## Maximum atomic spin moment, mean nearest-neighbour distance and density across crystals of three elements

Below you'll find maximum atomic spin moment, mean nearest-neighbour distance and density for 6 crystals of three elements. These are calculated values (r2SCAN, run in VASP). The mean atomic mass doesn't come out of the calculations at all. It is fixed by the formula.

```
crystal	mean atomic mass (u)	max. spin moment of an atom (μB)	mean nearest-neighbour distance (Å)	density (g/cm³)
Mn4Ga5Ni (P4/mmm)	62.71	3.089	2.615	7.9
FeCoNi2 (P4/mmm)	58.04	3.009	2.462	8.9
ErNiBi (half-Heusler)	144.98	2.846	2.779	10.9
VZnF5 (C2/c)	30.19	1.872	1.925	4.0
RuPbO3 (cubic perovskite)	71.25	1.588	2.144	9.5
NaV2O5 (Pmmn)	25.61	0.578	1.819	3.5
```

Broadly, the crystals with a larger mean nearest-neighbour distance are the ones with a higher mean atomic mass, though there are exceptions. One exception is Mn4Ga5Ni compared with RuPbO3: the mean nearest-neighbour distance of Mn4Ga5Ni is larger (2.615 Å against 2.144 Å), but its mean atomic mass is lower, at 62.71 u against 71.25 u. ErNiBi has the largest mean nearest-neighbour distance in the table (2.779 Å), and NaV2O5 has the smallest mean nearest-neighbour distance (1.819 Å).